**Tabulated density, mean nearest-neighbour distance and formation energy of crystals that contain molybdenum**

The table below lists the density, mean nearest-neighbour distance and formation energy of 16 crystals that contain molybdenum, as calculated with r2SCAN in the unnamed plane-wave code.

| crystal | density (g/cm³) | mean nearest-neighbour distance (Å) | formation energy (eV/atom) |
|---|---|---|---|
| MoO3 (P4/ncc) | 4.381 | 1.795 | -2.051 |
| Zr2WMoSi4Ge4 (Pmc2_1) | 7.634 | 2.732 | -0.186 |
| ZrMoN2 (P4/nmm) | 8.092 | 2.195 | -1.051 |
| TiMoSi (Fmmm) | 6.441 | 2.542 | -0.576 |
| RhIrMo6 (P-4m2) | 11.843 | 2.552 | -0.045 |
| Hf5WMo2N8 (Pm) | 12.847 | 2.210 | -1.252 |
| MoSi2 (P6_222) | 6.332 | 2.555 | -0.441 |
| GaMo2C (R3m) | 8.644 | 2.269 | -0.152 |
| Ti6WMoC2N2 (C2) | 6.709 | 2.044 | -0.925 |
| Sr2WMoO6 (Fm-3m) | 7.133 | 2.134 | -2.643 |
| Al5Mo3 (P4/mmm) | 5.819 | 2.689 | -0.157 |
| TaMo (CsCl type) | 13.831 | 2.785 | -0.195 |
| TaW2Mo (P4mm) | 16.448 | 2.753 | -0.115 |
| Al2Ru3Mo3 (R32) | 9.229 | 2.496 | -0.211 |
| WMoO6 (P4/nmm) | 5.551 | 1.804 | -2.174 |
| WMo2Sn6 (C222) | 10.321 | 2.897 | 0.337 |

At 2.897 Å, the mean nearest-neighbour distance of WMo2Sn6 is the largest in this set. That of MoO3, at 1.795 Å, is the smallest. The data indicate that formation energy and mean nearest-neighbour distance tend to increase together. A higher formation energy is mostly accompanied by a larger mean nearest-neighbour distance. One exception is RhIrMo6, compared with TaMo. Although the formation energy of RhIrMo6 is higher (-0.045 eV/atom against -0.195 eV/atom), its mean nearest-neighbour distance (2.552 Å) is smaller than that of TaMo (2.785 Å).